# Results for crystals of space group P3m1: maximum instantaneous d-shell moment and maximum lasting d-shell moment

The table lists maximum instantaneous d-shell moment and maximum lasting d-shell moment for 18 crystals of space group P3m1, calculated with PBEsol+DMFT in w2dynamics. Geometries come from an earlier relaxation with r2SCAN. The calculations assume a paramagnet at 600 K. Unlike the other columns, the mean atomic mass needs no calculation: the formula fixes it.

```
crystal     max. instantaneous moment of a d shell (μB)  max. lasting moment of a d shell (μB)  mean atomic mass (u)
CuAuPdSn2                                          0.68                                   0.01                120.87
HfCuN2                                             0.42                                   0.02                 67.51
TiSi2C3                                            1.46                                   0.03                 23.34
ZrTaNb2N4                                          1.57                                   0.03                 64.25
CaTiN2                                             1.32                                   0.05                 28.99
TiNbWC3                                            1.65                                   0.06                 60.11
NbWSi2C4                                           1.63                                   0.06                 47.62
AlCo2SiGe                                          1.30                                   0.07                 49.11
TiTa2SiC4                                          1.48                                   0.09                 60.74
TiWSiC3                                            1.47                                   0.09                 49.30
TiWSi2C4                                           1.48                                   0.09                 41.99
Ru2SiGe3                                           1.48                                   0.12                 74.69
Ti2Ta2CN                                           1.56                                   0.15                 80.61
TiMoSiC3                                           1.73                                   0.19                 34.66
WMoSi2C4                                           1.75                                   0.20                 48.00
TiCrSiC3                                           2.22                                   1.36                 27.33
ZrHfVN3                                            2.32                                   1.76                 60.45
Mg4Zn3NiO8                                         1.93                                   1.91                 30.00
```

The maximum instantaneous d-shell moment spans 0.42 μB (HfCuN2) to 2.32 μB (ZrHfVN3). As a rule, though not without exceptions, a crystal with a larger maximum lasting d-shell moment also has a larger maximum instantaneous d-shell moment. The comparison between TiWSiC3 and ZrTaNb2N4 breaks the pattern. The maximum lasting d-shell moment is 0.09 μB for TiWSiC3 and 0.03 μB for ZrTaNb2N4, but the maximum instantaneous d-shell moment of TiWSiC3, 1.47 μB, is smaller than the 1.57 μB found for ZrTaNb2N4. A further exception: Ru2SiGe3 has the larger maximum lasting d-shell moment (0.12 μB against 0.06 μB), yet its maximum instantaneous d-shell moment is smaller than that of TiNbWC3 (1.48 μB against 1.65 μB). Along TiCrSiC3 2.22 μB, TiMoSiC3 1.73 μB, TiWSiC3 1.47 μB, one element moves down its group and the maximum instantaneous d-shell moment falls at each step.